Below are calculated substitution energy, distance to the site's neighbours and change in volume per atom for 10 palladium-doped crystals. The method throughout is PBEsol, and the code is Quantum ESPRESSO.

```
crystal,crystal structure,defect,substitution energy (eV),mean distance to neighbours (Å),change in volume (%)
PbTe,rock salt,"Pd-doped, cell of 32 atoms",1.59,2.88,-2.72
InAs,zinc blende,"Pd-doped, cell of 32 atoms",1.52,2.43,-1.41
Ag5Au,P-3m1,"Pd-doped, cell of 24 atoms",-0.20,2.85,-0.58
GaInPt,half-Heusler,"Pd-doped, cell of 24 atoms",0.25,2.66,-0.21
CuPt,R-3m,"Pd-doped, cell of 32 atoms",0.12,2.66,-0.06
Nb3Pt,Pm-3n,"Pd-doped, cell of 32 atoms",1.02,2.87,0.03
TaCo2Ru,P4/mmm,"Pd-doped, cell of 32 atoms",-0.27,2.63,0.16
Ni4As3Se5,R3,"Pd-doped, cell of 24 atoms",-0.05,2.51,2.03
NiAs2,Pnnm,"Pd-doped, cell of 24 atoms",-0.01,2.47,2.03
AlCoCu,half-Heusler,"Pd-doped, cell of 24 atoms",-0.47,2.47,2.35
```

The change in volume per atom ranges from -2.72 % for Pd-doped PbTe up to 2.35 % for Pd-doped AlCoCu. On the whole, the change in volume per atom goes down as the substitution energy goes up. Expect some exceptions. An exception to watch for is Pd-doped Nb3Pt. Its substitution energy of 1.02 eV is above the -0.20 eV of Pd-doped Ag5Au, and still its change in volume per atom (0.03 %) is larger than that of Pd-doped Ag5Au (-0.58 %). Keep in mind that the defects are neutral and that their energies assume atoms are exchanged with the pure elements.